Calculated Young's modulus, density, elastic constant C33 and elastic constant C44 of crystals that contain arsenic

Each row gives Young's modulus, density, elastic constant C33 and elastic constant C44 for one of 18 crystals that contain arsenic. The values come from SevenNet-0 calculations in SevenNet.

```
crystal	Young's modulus (GPa)	density (g/cm³)	C33 (GPa)	C44 (GPa)
Na2CdFeAs2 (P-4m2)	27.0	4.7	46.55	7.60
GaIn5As2N4 (P31m)	64.5	6.2	135.69	21.41
AlInAsP (P3m1)	69.8	4.1	113.63	24.06
Mg2CuAgAs2 (P-4m2)	33.5	5.6	108.02	5.03
KMg4AsO3 (P-6m2)	54.2	2.5	45.83	12.37
GaAlAs2 (I-42d)	77.7	4.3	92.09	36.91
TaAsO5 (P4/nmm)	145.9	6.0	156.28	46.83
Al2AsP (P-4m2)	94.2	3.0	124.09	44.62
EuFe2AsP (I4mm)	74.8	7.6	60.30	20.21
ZrHfAsC (P4/mmm)	211.1	9.0	346.42	60.57
Ga2In5As6P (R3m)	54.9	5.2	76.38	18.34
Mg6As3P (R-3m)	76.1	2.8	104.76	28.67
KAsO2 (R-3m)	110.6	4.2	126.37	33.03
Ga3SbAs2 (P3m1)	49.5	5.2	78.49	15.38
Al7As6P (R3m)	91.8	3.4	128.32	32.00
NbAs (I4_1md)	125.7	7.7	147.62	37.77
CaGaAsO (P6_3mc)	64.1	4.2	79.52	22.58
B2SbAs (P-4m2)	134.0	5.6	169.00	65.48
```

- Of all crystals listed, B2SbAs has the highest elastic constant C44 (65.48 GPa) and Mg2CuAgAs2 the lowest (5.03 GPa).
- A higher Young's modulus tends to go with a higher elastic constant C44. This is a tendency, not a strict rule.
- The tendency does not hold for EuFe2AsP and CaGaAsO. Here EuFe2AsP has the higher Young's modulus, 74.8 GPa against 64.1 GPa, but a lower elastic constant C44, 20.21 GPa against 22.58 GPa.
- Averaged over the 3 crystals that contain magnesium, the elastic constant C44 is 15.36 GPa. Over the remaining crystals it is 32.45 GPa.